Table of densities of states near the Fermi level for crystals of space group R3m that contain phosphorus

The densities of states near the Fermi level given here for 6 crystals of space group R3m that contain phosphorus are calculated values, obtained with AM05 in VASP 6.6.1. The structures used had been relaxed beforehand with PBEsol. The mean atomic mass is not a result of the calculations but follows from the chemical formula.

| crystal | DOS within 0.2 eV of the Fermi level (states/eV per atom) | mean atomic mass (u) |
|---|---|---|
| ZnRuP2 | 0.71 | 57 |
| MgGeAsP | 0.35 | 51 |
| CdSiP2 | 0.27 | 51 |
| CdGeP2 | 0.25 | 62 |
| CdPbP2 | 0.19 | 95 |
| CdSnP2 | 0.13 | 73 |

The highest density of states near the Fermi level in the table is found for ZnRuP2 (0.71 states/eV per atom), the lowest for CdSnP2 (0.13 states/eV per atom). As a rule, crystals whose mean atomic mass is higher have a lower density of states near the Fermi level. An exception is formed by ZnRuP2 and CdSiP2: ZnRuP2 has the higher mean atomic mass (57 u against 51 u), yet its density of states near the Fermi level is higher (0.71 states/eV per atom against 0.27 states/eV per atom). No steady trend in the density of states near the Fermi level is seen along the series CdSiP2 0.27 states/eV per atom, CdGeP2 0.25 states/eV per atom, CdSnP2 0.13 states/eV per atom, CdPbP2 0.19 states/eV per atom, in which a single element moves down its group.